We calculate the Young's modulus and elastic constant C13 of 16 crystals of space group P3m1 with PET-OMat-S, using UPET 0.3.1, and collect the results in the table below.

```
crystal	Young's modulus (GPa)	C13 (GPa)
RuWN2	149.21	216
Ta2W3CN4	472.52	204
Nb2Cr2SiC3	283.72	156
Ni3PtSiGe	134.54	140
AlCuPt2	153.46	112
AlGa2B3N6	332.95	97
NbSi2C3	263.60	92
GaB3P2N2	294.05	48
In5Ni2Ag2Bi	40.52	45
Si2Ge3C	129.18	41
MgZn2Cd3S6	56.48	38
BaSiBH	125.20	34
Al6SbAs5	92.92	32
Cd5HgTeSe5	39.07	28
Ga6Sb3As2P	78.62	25
Mg2ZnCdTe4	36.92	22
```

You can see a tendency for the elastic constant C13 to be higher where the Young's modulus is higher. The tendency breaks for AlGa2B3N6 and RuWN2. With 332.95 GPa against 149.21 GPa, the Young's modulus of AlGa2B3N6 is higher, yet its elastic constant C13 (97 GPa) is lower than that of RuWN2 (216 GPa). The 4 crystals that contain nitrogen have a mean Young's modulus of 312.18 GPa. The others average 119.52 GPa. Ta2W3CN4 has the highest Young's modulus in the table, 472.52 GPa, and Mg2ZnCdTe4 has the lowest, 36.92 GPa.